The minimum direct gaps of 7 crystals that contain magnesium follow. They were calculated with GPAW, using HSE06@PBE. The atomic positions and cells were relaxed with r2SCAN before this step. The mean atomic mass is taken directly from the formula.

```
crystal            mean atomic mass (u)  minimum direct gap (eV)
Mg2P2O7 (C2/m)                       20                     7.81
MgSiO3 (R3c)                         20                     7.62
MgCl2 (rutile)                       32                     6.13
Mg4Cl5F3 (P-43m)                     28                     4.85
MgZn3S4 (Pm)                         44                     3.53
MgCdGePbO6 (R3)                      51                     1.94
MgZn2Cd3O6 (P31m)                    49                     1.76
```

As a rule, the minimum direct gap is smaller where the mean atomic mass is higher. The rule is not strict. An exception: MgCl2 has a higher mean atomic mass than Mg4Cl5F3 (32 u against 28 u). Its minimum direct gap is larger all the same (6.13 eV against 4.85 eV). Of all entries, Mg2P2O7 has the largest minimum direct gap: 7.81 eV. At the other end is MgZn2Cd3O6, with 1.76 eV.